**Oxygen-doped crystals that contain nitrogen: calculated substitution energy and distance to the site's neighbours**

The table below lists the substitution energy and distance to the site's neighbours of 9 oxygen-doped crystals that contain nitrogen, calculated at the MACE-MPA-0+D3(BJ) level with MACE 0.3.16.

```
crystal   crystal structure                     defect  substitution energy (eV)  mean distance to neighbours (Å)
Si3N4                P6_3/m  O-doped, cell of 28 atoms                     −1.86                            1.805
Si2GeN4              P2_1/m  O-doped, cell of 28 atoms                     −1.67                            1.847
Si5GeN8                  Pm  O-doped, cell of 28 atoms                     −1.86                            1.855
AlN                wurtzite  O-doped, cell of 48 atoms                     −1.91                            1.964
GaAlN2                   Cm  O-doped, cell of 36 atoms                     −1.99                            2.016
Sc3AlN4              I4/mmm  O-doped, cell of 32 atoms                     −3.30                            2.233
GaIn3N4                P3m1  O-doped, cell of 32 atoms                     −2.63                            2.234
ScAlInN3              P-3m1  O-doped, cell of 48 atoms                     −3.06                            2.331
Y3AlN4                 R-3m  O-doped, cell of 32 atoms                     −3.52                            2.420
```

The distance to the site's neighbours ranges from 1.805 Å for O-doped Si3N4 to 2.420 Å for O-doped Y3AlN4. Across the table, the substitution energy generally runs opposite to the distance to the site's neighbours: where the distance to the site's neighbours is larger, the substitution energy is usually lower. For O-doped Si2GeN4 and O-doped Si3N4 the tendency does not hold. With 1.847 Å, the distance to the site's neighbours of O-doped Si2GeN4 is larger than the 1.805 Å of O-doped Si3N4, yet its substitution energy, −1.67 eV, is higher than −1.86 eV. The 3 crystals that contain silicon have a mean distance to the site's neighbours of 1.836 Å, while the remaining ones average 2.200 Å. Defect energies are for neutral defects and for atoms exchanged with the pure elements.